Minimum optical phonon frequency, volume per atom and Fermi velocity of crystals of space group Pmmm

The minimum optical phonon frequency, volume per atom and Fermi velocity below are computed values. We got them with PBE in the unnamed code, for 6 crystals of space group Pmmm.

\begin{tabular}{lrrr}
\hline
crystal & min. optical phonon at Γ (cm⁻¹) & volume per atom (Å³) & mean Fermi velocity (×10⁵ m/s) \\
\hline
FePd3 & 91 & 14.69 & 3.7 \\
NiPtW2 & 84 & 14.59 & 3.5 \\
ZrTiSi2 & 32 & 16.36 & 4.4 \\
HfWSiGe & -87 & 16.59 & 5.4 \\
NbCoSi2 & -151 & 13.36 & 3.0 \\
TaCoSi2 & -156 & 13.39 & 3.4 \\
\hline
\end{tabular}

The volume per atom runs from 13.36 Å³ for NbCoSi2 up to 16.59 Å³ for HfWSiGe. Here the order by Fermi velocity and the order by volume per atom match exactly.

Here are the phonon frequencies. Watch for negative values. Each one marks an imaginary frequency. That tells us this form of the structure is not stable.